Calculations with LDA in Elk gave the densities of states near the Fermi level of 15 crystals with the rock-salt structure shown in the table. The calculations use structures previously relaxed with r2SCAN. The mean atomic mass is not a calculated result. It follows from the chemical formula.

| crystal | mean atomic mass (u) | DOS within 0.2 eV of the Fermi level (states/eV per atom) |
|---|---|---|
| SiC | 20.05 | 0.138 |
| ScN | 29.48 | 0.029 |
| TiC | 29.94 | 0.155 |
| TiN | 30.94 | 0.416 |
| ZnS | 48.72 | 0.271 |
| NbC | 52.46 | 0.370 |
| NbN | 53.46 | 0.499 |
| YS | 60.48 | 0.462 |
| AgF | 63.43 | 0.661 |
| CeN | 77.06 | 1.391 |
| YSe | 83.94 | 0.519 |
| NiSb | 90.23 | 0.640 |
| HfN | 96.25 | 0.302 |
| YTe | 108.25 | 0.611 |
| HgSe | 139.78 | 0.551 |

The data show a general tendency for mean atomic mass to increase as density of states near the Fermi level increases. One exception: density of states near the Fermi level is 0.499 states/eV per atom for NbN and 0.302 states/eV per atom for HfN, while mean atomic mass is 53.46 u for NbN and 96.25 u for HfN, so the mean atomic mass of NbN is lower despite its higher density of states near the Fermi level. Density of states near the Fermi level increases at every step down the group in the series YS 0.462 states/eV per atom, YSe 0.519 states/eV per atom, YTe 0.611 states/eV per atom.